All values in the table are calculated results: the band gap and effective electron mass of 19 crystals of space group F-43m, obtained with r2SCAN in VASP 6.6.1.

| crystal | band gap (eV) | electron mass (mₑ) |
|---|---|---|
| CsKNaYCl6 | 5.673 | 1.50 |
| CsCuMoS4 | 1.694 | 1.10 |
| BaSrTaAlO6 | 4.093 | 0.88 |
| Ag4WMoO8 | 2.204 | 0.71 |
| TiMnIrGe | 0.497 | 0.56 |
| KBaHfNbO6 | 2.881 | 0.53 |
| Li6PIO5 | 6.197 | 0.52 |
| SnSiO4 | 3.786 | 0.51 |
| SiPb6O8 | 2.593 | 0.46 |
| MgAl4CdS8 | 2.981 | 0.42 |
| K2InBO4 | 2.678 | 0.41 |
| Mg4HfSiO8 | 5.178 | 0.39 |
| HfMnIrGe | 0.504 | 0.38 |
| BaSrZrPbO6 | 2.939 | 0.38 |
| KBaNbSnO6 | 3.769 | 0.37 |
| BaSrHfSnO6 | 4.865 | 0.37 |
| Si7GeC8 | 1.791 | 0.31 |
| Al5AuS8 | 1.653 | 0.25 |
| MgGa2N2F2 | 0.629 | 0.21 |

Knowing the band gap of a crystal in this table does not tell us much about its effective electron mass. We split the table into the 3 crystals that contain germanium and the others. The mean band gap is 0.931 eV for the first group and 3.363 eV for the second.

These results do not tell us if all the crystals can be made in practice. Some of them have only been described on paper.